# Lattice parameter a and density of crystals of space group P-4m2 that contain tin: calculated values

The table below gives the lattice parameter a and density of 6 crystals of space group P-4m2 that contain tin, calculated with PBE+D3(BJ) in CP2K. The column for mean atomic mass requires no calculation, since it follows from the formula.

| crystal | a (Å) | density (g/cm³) | mean atomic mass (u) |
|---|---|---|---|
| GeSn4C3 | 3.761 | 6.359 | 72.94 |
| GeSn2C | 3.952 | 6.003 | 80.52 |
| ZnSnAs2 | 4.184 | 5.431 | 83.48 |
| SiGeSn2 | 4.309 | 4.973 | 84.53 |
| CdSnAs2 | 4.302 | 5.522 | 95.24 |
| GeSnPbC | 4.047 | 7.148 | 102.64 |

The density and the lattice parameter a tend to move in opposite directions: crystals with a higher density mostly show a smaller lattice parameter a. This does not hold for CdSnAs2 and ZnSnAs2. The density of CdSnAs2 is higher, at 5.522 g/cm³ against 5.431 g/cm³, but its lattice parameter a is larger, at 4.302 Å against 4.184 Å. In the table, SiGeSn2 has the largest lattice parameter a and GeSn4C3 the smallest lattice parameter a, with values of 4.309 Å and 3.761 Å respectively. Of the crystals in the table, 3 contain carbon. Their mean lattice parameter a is 3.920 Å, while that of the others is 4.265 Å.